For 8 crystals of space group Pm that contain platinum, the formation energy, bulk modulus and mean nearest-neighbour distance were calculated with PET-OMat-S using UPET. The results are collected in the following table.

| crystal | formation energy (eV/atom) | bulk modulus (GPa) | mean nearest-neighbour distance (Å) |
|---|---|---|---|
| Al3Ga3Co2Pt2 | -0.57 | 134.03 | 2.4774 |
| Pd3Pt3SiGe2 | -0.54 | 161.56 | 2.4869 |
| Ti2NiPtSi4 | -0.51 | 135.25 | 2.4106 |
| TiCo2PtSi4 | -0.49 | 156.63 | 2.3514 |
| LiPd3Pt6 | -0.18 | 190.25 | 2.7315 |
| Nb2PtIrW4 | -0.13 | 260.89 | 2.6012 |
| Ta2PtWSi2Ge2 | -0.07 | 156.21 | 2.5560 |
| Co10NiPt5 | -0.06 | 164.54 | 2.5022 |

Nb2PtIrW4 shows the highest bulk modulus, 260.89 GPa, whereas Al3Ga3Co2Pt2 shows the lowest, 134.03 GPa. There is a general tendency for the mean nearest-neighbour distance to be larger in crystals whose bulk modulus is higher. The tendency does not hold for Pd3Pt3SiGe2 and Ta2PtWSi2Ge2. Although the bulk modulus of Pd3Pt3SiGe2 is higher (161.56 GPa, compared with 156.21 GPa), its mean nearest-neighbour distance of 2.4869 Å is smaller than the 2.5560 Å of Ta2PtWSi2Ge2. Whether each of these crystals can be made is not settled by such calculations, and several exist only on paper.